Calculations with r2SCAN in VASP give the net spin moment per atom and Fermi velocity of the 14 crystals of space group P4/mmm listed below. The crystal structures had been relaxed with PBEsol before these calculations.

| crystal | net moment per atom (μB) | mean Fermi velocity (×10⁵ m/s) |
|---|---|---|
| CoNi | 1.269 | 4.4 |
| Al2CoNi | 0.258 | 3.6 |
| CoCu3 | 0.447 | 4.8 |
| MnNiO2 | 1.653 | 2.8 |
| Co2RhRu | 1.279 | 3.2 |
| Al2CoAg | 0.149 | 8.9 |
| NiPt | 0.616 | 4.2 |
| Co2NiIr | 1.334 | 3.3 |
| CoNiO2 | 1.200 | 1.9 |
| MgCoO2 | 0.378 | 3.9 |
| NbCo2Ni | 0.218 | 3.7 |
| Sr2CoAg | 0.186 | 3.5 |
| Y2CoAg | 0.165 | 5.2 |
| AlFe2Co | 1.617 | 2.9 |

Crystals with a higher Fermi velocity mostly have a smaller net spin moment per atom. Compare CoNi with Sr2CoAg: a higher Fermi velocity for CoNi (4.4 ×10⁵ m/s against 3.5 ×10⁵ m/s) comes with a larger net spin moment per atom (1.269 μB against 0.186 μB). A mean net spin moment per atom of 0.167 μB holds for the 3 crystals that contain silver, against 0.934 μB for the rest. MnNiO2 has the largest net spin moment per atom in the table, 1.653 μB, and Al2CoAg has the smallest, at 0.149 μB.